This table contains 15 crystals that contain aluminium with their mean nearest-neighbour distance and band gap, calculated with HISS in the unnamed plane-wave code.

| crystal | mean nearest-neighbour distance (Å) | band gap (eV) |
|---|---|---|
| AlCdBiTe (R3m) | 2.7197 | 1.0 |
| ZrAlNi2 (Heusler) | 2.6265 | 0.0 |
| AlCu5Hg2 (Fmmm) | 2.5938 | 0.0 |
| TiAlCu2 (P4/mmm) | 2.5911 | 0.0 |
| AlGaCu10Hg4 (Cmmm) | 2.5889 | 0.0 |
| Al2Cu (P2_1/m) | 2.5822 | 0.0 |
| AlNi (CsCl type) | 2.4717 | 0.0 |
| Al2Ni (P2_1/m) | 2.4517 | 0.0 |
| Al2NiS4 (C2/m) | 2.3497 | 3.3 |
| Ba3AlO5 (I4/mcm) | 2.1760 | 0.0 |
| Li3AlGa2O6 (P-31m) | 1.9847 | 7.8 |
| AlGa2Au3O6 (C2/m) | 1.9713 | 2.1 |
| YAl3O6 (R3) | 1.8934 | 8.1 |
| ScAl3N4 (Amm2) | 1.8874 | 5.1 |
| Al2O3 (R-3c) | 1.8465 | 9.7 |

Band gap and mean nearest-neighbour distance tend to move in opposite directions across the table. The tendency does not hold for AlCdBiTe compared with Al2Cu. Although AlCdBiTe has the larger band gap (1.0 eV, against 0.0 eV for Al2Cu), its mean nearest-neighbour distance of 2.7197 Å is larger than the 2.5822 Å of Al2Cu. The largest mean nearest-neighbour distance in the table is that of AlCdBiTe (2.7197 Å), the smallest that of Al2O3 (1.8465 Å).